### Films with (311) faces: density of states near the Fermi level, work function and mean nearest-neighbour distance

We calculated the density of states near the Fermi level, work function and mean nearest-neighbour distance for 10 films with (311) faces, using PBEsol in the unnamed code, and collected the results in the table that follows.

| crystal | crystal structure | film | DOS within 0.2 eV of the Fermi level (states/eV per atom) | work function (eV) | mean nearest-neighbour distance (Å) |
|---|---|---|---|---|---|
| Ag(311) | – | 10 Å, Ag at the surface | 0.28 | 4.3 | 2.80 |
| Ag3Pd(311) | – | 10 Å, Pd at the surface | 0.38 | 4.9 | 2.74 |
| Ag3Pt(311) | – | 10 Å, Pt at the surface | 0.47 | 5.5 | 2.72 |
| Pd(311) | fcc | 10.5 Å | 2.19 | 5.1 | 2.68 |
| AlAg3(311) | – | 10 Å, Al at the surface | 0.36 | 4.4 | 2.66 |
| Ir(311) | fcc | 3.5 Å | 1.61 | 5.3 | 2.55 |
| Ni9Si16Sn2(311) | – | 15 Å, Sn at the surface | 0.20 | 4.4 | 2.29 |
| NiSi2(311) | fluorite | 14.6 Å | 0.21 | 4.9 | 2.29 |
| Ni9Si16Ge2(311) | – | 15 Å, Ge at the surface | 0.20 | 4.7 | 2.29 |
| Al2Ni9Si16(311) | – | 15 Å, Al at the surface | 0.33 | 4.8 | 2.29 |

- There is a tendency here: where the density of states near the Fermi level is higher, the work function is usually larger too.
- An exception is AlAg3(311): its density of states near the Fermi level is higher than that of NiSi2(311) (0.36 states/eV per atom against 0.21 states/eV per atom), yet its work function is smaller (4.4 eV against 4.9 eV).
- Ag3Pt(311) comes out with the largest work function in the table, 5.5 eV, while Ag(311) has the smallest, 4.3 eV.